Computed work function and density of states near the Fermi level for a set of films with (100) faces that contain germanium

With the unnamed code, the work function and density of states near the Fermi level were computed at the r2SCAN level for 16 films with (100) faces that contain germanium, which are collected in the following table.

| crystal | crystal structure | film | work function (eV) | DOS within 0.2 eV of the Fermi level (states/eV per atom) |
|---|---|---|---|---|
| Si2Ge3C(100) | Imm2 | 5.5 Å | 5.1 | 0.34 |
| NiPdGe2(100) | Pmn2_1 | 14.3 Å | 4.6 | 0.39 |
| V2CoRhGe2(100) | Pmn2_1 | 5.6 Å | 4.6 | 0.86 |
| CoIrSiGe(100) | P2_1 | 13.8 Å | 4.6 | 0.60 |
| ZrPtGe2(100) | Pmn2_1 | 4.1 Å | 4.6 | 0.41 |
| HfCo4Ge6(100) | I-42m | 9.2 Å | 4.5 | 0.61 |
| Ti2MoGe2(100) | P4/mbm | 13.2 Å | 4.3 | 0.68 |
| HfTiSi3Ge(100) | C2 | 4.3 Å | 4.3 | 0.49 |
| TiTaSi2Ge2(100) | C2 | 8.5 Å | 4.3 | 0.47 |
| Ti2Si3Ge(100) | C2 | 6.4 Å | 4.3 | 0.58 |
| TiGe2(100) | Fddd | 8.7 Å | 4.0 | 0.54 |
| Ge4Sn3Pb(100) | – | 11 Å, Pb at the surface | 4.0 | 0.38 |
| TiNi4Si2Ge(100) | – | 9 Å, Ti at the surface | 3.7 | 0.42 |
| Y2NiCuGe(100) | – | 8 Å, Cu at the surface | 3.7 | 0.69 |
| BaMgAgGe2(100) | I-4m2 | 9.0 Å | 3.3 | 0.41 |
| CaNiGe(100) | P4/nmm | 10.3 Å | 3.3 | 0.77 |

Within this set of crystals, the work function cannot be inferred from the density of states near the Fermi level, since no clear connection between the two is present. Among the listed crystals, the density of states near the Fermi level of V2CoRhGe2(100) is highest and that of Si2Ge3C(100) is lowest, with 0.86 states/eV per atom and 0.34 states/eV per atom respectively. The average density of states near the Fermi level differs between the 3 crystals that contain cobalt (0.69 states/eV per atom) and the rest of the table (0.51 states/eV per atom).